I ran PET-OMat-S calculations in UPET for 15 crystals that contain lead, and the table gives the resulting formation energy, transverse speed of sound, bulk modulus and mean nearest-neighbour distance.

```
crystal      structure  formation energy (eV/atom)  transverse speed of sound (km/s)  bulk modulus (GPa)  mean nearest-neighbour distance (Å)
GeSnPb6C4           C2                        1.17                               1.8                55.9                               2.4450
FePb2           rutile                        0.37                               1.8                74.7                               2.6072
Ge3Pb            P-6m2                        0.17                               1.9                44.7                               2.5583
Si9Pb              R3m                        0.16                               3.6                73.3                               2.3892
NiPtRh2Pb8        P422                       −0.04                               1.3                69.7                               2.9269
Hg3PbTe4         Pm-3m                       −0.07                               1.3                41.7                               3.1372
GdAgPb        P6_3/mmc                       −0.40                               1.7                56.4                               3.0230
Ba2Mg4Pb3Sb      P-4m2                       −0.42                               1.7                33.1                               3.1119
MnPbS2            C2/m                       −0.49                               2.1                61.2                               2.7232
Sn2Pb3Se2S3       C2/m                       −0.50                               1.9                47.6                               2.9508
Pb4TeSeS2         P2/m                       −0.50                               1.7                46.7                               3.0685
CdPb3Se4         Pm-3m                       −0.51                               1.8                48.4                               3.0599
Pb5SeS4           Immm                       −0.55                               1.8                49.2                               3.0008
BaSr3Pb4            Cm                       −0.56                               1.4                26.8                               3.3567
Cs8BaPbBr12        R-3                       −1.88                               1.1                 9.3                               3.3525
```

There was a general tendency for a larger mean nearest-neighbour distance to go with a lower bulk modulus. GdAgPb and Ge3Pb did not fit this. The mean nearest-neighbour distance of GdAgPb was larger (3.0230 Å against 2.5583 Å), but its bulk modulus was higher, 56.4 GPa against 44.7 GPa. Another exception was NiPtRh2Pb8. Its mean nearest-neighbour distance of 2.9269 Å was larger than the 2.4450 Å of GeSnPb6C4, but its bulk modulus, 69.7 GPa, was higher than the 55.9 GPa of GeSnPb6C4.